**Results for sheets that contain tantalum: density of states near the Fermi level and work function**

The following 7 sheets that contain tantalum were calculated with r2SCAN in the unnamed plane-wave code, and the table gives their density of states near the Fermi level and work function. The crystal structures had been relaxed with PBE+D3(BJ) before these calculations.

```
crystal	form	DOS within 0.2 eV of the Fermi level (states/eV per atom)	work function (eV)
TaSe2	5 layers	0.770	5.547
TaS2	5 layers	0.722	6.088
TaMoSe4	3 layers	0.538	5.622
Ta4MoS10	single layer	0.461	5.992
TaSnSe4	single layer	0.398	5.365
Ta3VSe8	2 layers	0.396	4.989
TaGaTe4	3 layers	0.392	5.039
```

There is a tendency for the work function to be larger in crystals whose density of states near the Fermi level is higher, with some exceptions. The tendency does not hold for TaSe2 compared with Ta4MoS10. With a higher density of states near the Fermi level (0.770 states/eV per atom, against 0.461 states/eV per atom for Ta4MoS10), TaSe2 has a smaller work function, 5.547 eV against 5.992 eV.